**Table of density and volume per atom, crystals that contain vanadium**

Calculated values (PET-MAD-S 1.6, UPET 0.3.1) of the density and volume per atom are tabulated for 14 crystals that contain vanadium. Unlike the other columns, the mean atomic mass is fixed by the formula.

| crystal | structure | density (g/cm³) | mean atomic mass (u) | volume per atom (Å³) |
|---|---|---|---|---|
| Ta2V | I4/mmm | 13.7 | 137.6 | 16.7 |
| TaVSiC | R3m | 8.9 | 68.0 | 12.6 |
| Ta3V7Si6 | P-62m | 8.0 | 66.7 | 13.8 |
| VInPb2O6 | Amm2 | 7.9 | 67.6 | 14.3 |
| V2H | C2/m | 6.0 | 34.3 | 9.5 |
| V4C3 | Cmmm | 5.8 | 34.3 | 9.8 |
| V2SiC | R-3m | 5.2 | 35.5 | 11.4 |
| V2CdO6 | C2/m | 4.8 | 34.5 | 11.9 |
| Li2VCo3O8 | R-3m | 4.8 | 26.4 | 9.1 |
| TaVSb2O10 | Amm2 | 4.8 | 45.4 | 15.8 |
| YVO4 | I4_1/a | 4.8 | 34.0 | 11.8 |
| Ti2VWS8 | Cmm2 | 4.4 | 48.9 | 18.6 |
| VSiC2 | R3m | 3.9 | 25.8 | 10.9 |
| V2MoO8 | Cmm2 | 3.7 | 29.6 | 13.3 |

- The largest volume per atom in the table is found for Ti2VWS8 (18.6 Å³), the smallest for Li2VCo3O8 (9.1 Å³).
- The volume per atom and the mean atomic mass tend to increase together.
- Against the tendency, the mean atomic mass of TaVSb2O10 is lower than that of TaVSiC (45.4 u against 68.0 u), although TaVSb2O10 has the larger volume per atom (15.8 Å³ against 12.6 Å³).
- A further exception is found for V2MoO8 and V2SiC: V2MoO8 has the larger volume per atom (13.3 Å³ against 11.4 Å³), yet its mean atomic mass is lower than that of V2SiC (29.6 u against 35.5 u).